This table contains 10 crystals that contain scandium and their elastic constant C12, band gap and mean nearest-neighbour distance, each calculated with PBE in the unnamed plane-wave code.

```
crystal              C12 (GPa)  band gap (eV)  mean nearest-neighbour distance (Å)
NaSc2AgTe4 (P4/mmm)         21            0.0                               2.9716
ScSb (rock salt)            24            0.0                               2.9437
Sc2AlN3 (I4/mmm)            53            0.3                               2.1013
KScTi2O6 (P4/mmm)          125            1.4                               2.0724
ScGaO3 (R32)               148            3.7                               2.0118
Sc3Ga5N8 (P3m1)            104            1.9                               1.9955
Lu3ScAl2Ga2O12 (R3)        152            4.1                               1.9758
CuScO2 (P6_3/mmc)           65            2.4                               1.9121
Sc3BN4 (I4/mmm)             58            0.0                               1.8869
ScGaO3 (R-3c)              140            3.1                               1.8821
```

The elastic constant C12 and the band gap generally rise together across the table. The tendency does not hold for KScTi2O6 and CuScO2. The elastic constant C12 of KScTi2O6 is higher, 125 GPa against 65 GPa, but its band gap, 1.4 eV, is smaller than that of CuScO2, 2.4 eV. Averaged over the 4 crystals that contain gallium, the elastic constant C12 is 136 GPa, against 58 GPa for the rest.

The band gaps from PBE are, as a rule, underestimates of the measured values. These calculations do not establish whether all of the crystals can be made. Some of them exist only on paper.